**Calculated shear modulus, Poisson's ratio and formation energy of crystals that contain nickel**

The table below lists the shear modulus, Poisson's ratio and formation energy of 12 crystals that contain nickel, calculated with SevenNet-0 in SevenNet.

| crystal | structure | shear modulus (GPa) | Poisson's ratio | formation energy (eV/atom) |
|---|---|---|---|---|
| Ni3Cu | Cu3Au type | 63.0 | 0.345 | 0.03 |
| NiAgIr2 | P4mm | 61.0 | 0.353 | 0.23 |
| Fe2CoNi5 | Pmmm | 52.1 | 0.360 | -0.03 |
| NiCu7Ag2Pt2 | Pmmm | 41.3 | 0.370 | -0.01 |
| Co4NiGe | P-6m2 | 53.8 | 0.370 | -0.01 |
| NbV5Ni2 | P-4m2 | 49.8 | 0.371 | -0.13 |
| Nb2VNi | Ama2 | 46.9 | 0.387 | -0.04 |
| Co3Ni5Ru2 | P-6m2 | 53.3 | 0.390 | 0.10 |
| Ni2W | Cmcm | 59.4 | 0.393 | -0.16 |
| AlNi | CsCl type | 35.3 | 0.404 | -0.67 |
| Ni3Si2Ge | Pm | 32.8 | 0.413 | -0.37 |
| NiPt3S4 | Pmmm | 21.1 | 0.414 | -0.41 |

Of all entries, NiAgIr2 has the highest formation energy (0.23 eV/atom) and AlNi the lowest (-0.67 eV/atom). There is a tendency for the Poisson's ratio to be lower where the formation energy is higher. Compared with Fe2CoNi5, Co3Ni5Ru2 has the higher formation energy (0.10 eV/atom against -0.03 eV/atom), but its Poisson's ratio, 0.390, is higher than the 0.360 of Fe2CoNi5.